**Net spin moment per atom, density and lattice parameter a of crystals of space group P6/mmm that contain germanium: calculated values**

The following table gives calculated values of the net spin moment per atom, density and lattice parameter a for 9 crystals of space group P6/mmm that contain germanium. All calculations were carried out with PBEsol in VASP 6.6.1.

```
crystal   net moment per atom (μB)  density (g/cm³)  a (Å)
Mn3CdGe2                     1.145            7.406  5.368
MgMn6Ge6                     0.867            7.407  5.074
Mn3Ge2Sn                     0.941            7.701  5.223
FeGe                         0.642            7.737  4.900
FeNiGe2                      0.311            7.836  4.918
NbFe6Ge6                     0.611            8.631  4.918
HfMn6Ge6                     0.862            8.925  5.036
Mn3Ge2Pb                     0.952            9.071  5.306
Fe3Ge2Pb                     0.587            9.608  5.188
```

The net spin moment per atom ranged from 0.311 μB for FeNiGe2 to 1.145 μB for Mn3CdGe2. In most cases, a crystal with a larger lattice parameter a than another also had a larger net spin moment per atom. An exception was found in Fe3Ge2Pb and FeGe. Although the lattice parameter a was larger for Fe3Ge2Pb (5.188 Å) than for FeGe (4.900 Å), the net spin moment per atom of Fe3Ge2Pb was smaller: 0.587 μB against 0.642 μB. The 5 crystals that contain manganese had a mean net spin moment per atom of 0.953 μB, the others one of 0.538 μB.